## Table of Grüneisen parameter and lattice parameter a: crystals of space group P-43m that contain tellurium

The table lists Grüneisen parameter and lattice parameter a for 14 crystals of space group P-43m that contain tellurium, calculated with PBEsol in VASP.

```
crystal	Grüneisen parameter at 300 K	a (Å)
Cu3SbTe4	1.71	5.7579
Be4Te3S	0.89	5.4234
Be4TeSe3	0.87	5.2592
Be3CdTe4	0.86	5.8441
Zn4Te3O	0.86	5.6923
Zn4TeSe3	0.84	5.7499
Zn3CdTe4	0.79	6.1786
BeCd3Te4	0.70	6.2676
Cd3HgTe4	0.58	6.4986
Hg4Te3Se	0.52	6.4263
Cd4TeSe3	0.49	6.1924
MgHg3Te4	0.47	6.5001
Mg3CdTe4	0.38	6.4531
Hg4TeS3	0.36	6.0488
```

Crystals with a larger lattice parameter a mostly have a smaller Grüneisen parameter. Against this tendency, the lattice parameter a of Cd3HgTe4 exceeds that of Hg4TeS3 (6.4986 Å against 6.0488 Å), while its Grüneisen parameter is larger: 0.58 against 0.36. The largest Grüneisen parameter belongs to Cu3SbTe4 (1.71), the smallest to Hg4TeS3 (0.36).